Calculations with vdW-DF-cx in VASP 6.6.1 yield the band gap and effective hole mass of the 6 crystals of four elements in the table. The mean atomic mass is not a result of the calculations but follows from the formula.

| crystal | mean atomic mass (u) | band gap (eV) | hole mass (mₑ) |
|---|---|---|---|
| Ga4TeSe2S (P3m1) | 74.6 | 0.5 | 0.3 |
| Al4TeSe2S (P3m1) | 53.2 | 0.6 | 0.3 |
| Ca2TaInO6 (P4/mmm) | 47.2 | 1.1 | 0.6 |
| Si2GeSn3N8 (Cm) | 42.6 | 1.1 | 0.7 |
| TaInSn2O6 (P4/mmm) | 62.9 | 1.5 | 0.7 |
| HfSi2GeO8 (Imm2) | 36.3 | 2.8 | 1.5 |

The 3 crystals that contain oxygen have a mean effective hole mass of 0.9 mₑ, the others one of 0.4 mₑ. Crystals with a larger band gap tend to have a larger effective hole mass as well.